Minimum direct gaps of crystals that contain oxygen

We used SIESTA with WC to calculate the minimum direct gaps of 11 crystals that contain oxygen. The table shows what came out. The geometries were relaxed first, using HSE06, and then kept fixed for these calculations. The mean atomic mass in the table is not a calculated result, since it follows directly from the formula.

| crystal | structure | minimum direct gap (eV) | mean atomic mass (u) |
|---|---|---|---|
| Ba2TaBiO6 | C2/m | 2.52 | 76.1 |
| LaLuO3 | Pnma | 4.21 | 72.4 |
| TaNO | P2_1/c | 2.11 | 70.3 |
| Ta2O5 | C2/m | 3.30 | 63.1 |
| WO3 | Pbcn | 1.43 | 58.0 |
| SrWO4 | I4_1/a | 4.42 | 55.9 |
| Ag2SO3 | P2_1/c | 2.47 | 49.3 |
| ScZrTaO6 | P4_2nm | 3.32 | 45.9 |
| CaTiO3 | I4/mcm | 2.29 | 27.2 |
| TiO2 | Pnma | 2.65 | 26.6 |
| Al2O3 | R-3c | 6.23 | 20.4 |

The minimum direct gap ranges from 1.43 eV for WO3 up to 6.23 eV for Al2O3. For these crystals, the minimum direct gap does not follow the mean atomic mass in any obvious way.